The table below lists the mean nearest-neighbour distance, band gap and electron affinity of 15 films with (11-20) faces, as calculated with PBEsol in GPAW 26.7.0.

| crystal | crystal structure | film | mean nearest-neighbour distance (Å) | band gap (eV) | electron affinity (eV) |
|---|---|---|---|---|---|
| Ga3Sb2As(11-20) | P3m1 | 6.3 Å | 2.55 | 0.0 | 4.740 |
| Al2TeC(11-20) | R3m | 9.1 Å | 2.10 | 0.4 | 4.037 |
| MgGeSe3(11-20) | R3c | 13.2 Å | 2.41 | 0.6 | 5.385 |
| LiNbS3(11-20) | R-3 | 6.1 Å | 2.33 | 0.9 | 5.505 |
| MgHgSe2(11-20) | R3m | 10.7 Å | 2.56 | 1.2 | 4.542 |
| ZnCdHgTe3(11-20) | P3m1 | 6.7 Å | 2.68 | 1.3 | 3.825 |
| YAlN2(11-20) | R-3m | 9.6 Å | 2.00 | 1.4 | 1.950 |
| AlAs(11-20) | wurtzite | 16.2 Å | 2.44 | 1.5 | 3.893 |
| MgS2(11-20) | R-3m | 3.9 Å | 2.21 | 1.7 | 3.937 |
| CdS(11-20) | – | 8 Å, S at the surface | 2.46 | 1.9 | 4.270 |
| CuCl(11-20) | wurtzite | 5.6 Å | 2.23 | 2.1 | 3.421 |
| LiAlS2(11-20) | P3m1 | 11.3 Å | 2.23 | 2.4 | 3.700 |
| ZnCdTeSe(11-20) | P3m1 | 4.3 Å | 2.47 | 2.4 | 3.346 |
| Zn2SeS(11-20) | P3m1 | 5.8 Å | 2.30 | 2.5 | 3.529 |
| Li2S(11-20) | P6_3/mmc | 9.7 Å | 2.31 | 3.2 | 1.863 |

Of the crystals listed, LiNbS3(11-20) has the largest electron affinity, 5.505 eV, and Li2S(11-20) has the smallest electron affinity, 1.863 eV. In general, the electron affinity is smaller where the band gap is larger. A counterexample is CdS(11-20), whose band gap (1.9 eV) is larger than that of ZnCdHgTe3(11-20) (1.3 eV) but whose electron affinity (4.270 eV) is larger than the value for ZnCdHgTe3(11-20) (3.825 eV). The mean electron affinity is 4.621 eV among the 3 crystals that contain magnesium and 3.673 eV among those that do not.